This table lists the ionisation energy, band gap and electron affinity of 6 films that contain sulfur, which I calculated with vdW-DF-cx in SIESTA. Before these calculations, the crystal structures were relaxed with r2SCAN.

```
crystal         crystal structure    film  ionisation energy (eV)  band gap (eV)  electron affinity (eV)
MgZnSeS(11-20)                R3m   6.0 Å                     5.9          2.808                     3.1
BaLi2GeS4(100)              I-42m  16.7 Å                     6.0          2.178                     3.8
NaLuSeS(110)               I4_1md  11.9 Å                     4.8          2.072                     2.7
ZnCd2SeS2(100)              I-4m2   8.1 Å                     5.8          1.716                     4.1
CuAgS(010)                   Cmcm  10.1 Å                     5.1          0.515                     4.5
ReMoTe2S2(110)               Imm2  10.0 Å                     4.7          0.217                     4.4
```

I see a tendency for crystals with a larger electron affinity to have a smaller band gap, with some exceptions. MgZnSeS(11-20) has a larger electron affinity than NaLuSeS(110) (3.1 eV against 2.7 eV), yet its band gap is larger (2.808 eV against 2.072 eV). The band gap ranges from 0.217 eV for ReMoTe2S2(110) up to 2.808 eV for MgZnSeS(11-20).